Calculated linear thermal expansion coefficient at 300 K, formation energy and bulk modulus for crystals of three elements

Below are the linear thermal expansion coefficient at 300 K, formation energy and bulk modulus of 12 crystals of three elements. The calculations used PET-OMAD-S as implemented in UPET 0.3.1.

| crystal | linear thermal expansion at 300 K (×10⁻⁶/K) | formation energy (eV/atom) | bulk modulus (GPa) |
|---|---|---|---|
| Al4AsP3 (R3m) | 3.4 | -0.53 | 79 |
| MgCd3Te4 (Cm) | 4.2 | -0.49 | 39 |
| GaBP2 (R3m) | 4.8 | -0.18 | 108 |
| Nb2VB6 (R-3m) | 6.1 | -0.76 | 245 |
| TaNbMo2 (Cmmm) | 6.1 | -0.08 | 210 |
| NbAlRu2 (Heusler) | 6.4 | -0.64 | 230 |
| Zr3TiN4 (Pm-3m) | 6.9 | -1.92 | 240 |
| ZnBe3Se4 (P-43m) | 7.1 | -0.76 | 72 |
| In2CdSe4 (I-4) | 10.3 | -0.54 | 28 |
| ZnGeN2 (R-3m) | 11.1 | 0.04 | 212 |
| LiBeSb (P4/nmm) | 26.8 | -0.25 | 43 |
| CsInSe2 (I4/mcm) | 27.4 | -0.90 | 19 |

Knowing the linear thermal expansion coefficient at 300 K of a crystal in this table tells little about its formation energy. Of all entries, ZnGeN2 has the highest formation energy (0.04 eV/atom) and Zr3TiN4 the lowest formation energy (-1.92 eV/atom).